The table below lists the change in volume per atom and distance to the site's neighbours of 12 point defects in crystals that contain cobalt, all calculated with PBEsol in VASP.

\begin{tabular}{lrrrr}
\hline
crystal & crystal structure & defect & change in volume (\%) & mean distance to neighbours (Å) \\
\hline
CoNiMoSi3 & R3m & 25\% Fe & 0.17 & 2.333 \\
Ti3Co3Si2Ge & P-62m & Ni-doped, cell of 27 atoms & -0.26 & 2.444 \\
FeCo2Ni & P4/mmm & 12.5\% Al & 0.23 & 2.490 \\
CoCu2 & I4/mmm & 25\% Fe & -0.09 & 2.495 \\
Nb4Co4Sn3Pb & P-43m & Al-doped, cell of 24 atoms & -1.07 & 2.496 \\
Co & hcp & 4.17\% Ag, −1.2\% biaxial strain in the (0001) plane & 1.47 & 2.505 \\
Ti3Co3SiGe2 & P-6 & 16.7\% As & -0.17 & 2.514 \\
Co4Si3Ge & R3 & 25\% Ni & 1.14 & 2.546 \\
CoNi2Si6 & P-3m1 & Ge-doped, cell of 36 atoms & 0.72 & 2.547 \\
Al3CoNi & R3m & 25\% Zn & 1.64 & 2.667 \\
HfCoBi & half-Heusler & Ru-doped, cell of 24 atoms & 1.76 & 2.707 \\
NbAl2Co & P4/mmm & 25\% Hf & 1.54 & 2.741 \\
\hline
\end{tabular}

Crystals with a larger change in volume per atom mostly had a larger distance to the site's neighbours as well. Against this tendency, the distance to the site's neighbours of CoNiMoSi3 with 25% Fe (2.333 Å) was smaller than that of Al-doped Nb4Co4Sn3Pb (2.496 Å), even though CoNiMoSi3 with 25% Fe had the larger change in volume per atom (0.17 % against −1.07 %). Of the crystals in the table, Ru-doped HfCoBi had the largest change in volume per atom (1.76 %) and Al-doped Nb4Co4Sn3Pb the smallest change in volume per atom (−1.07 %).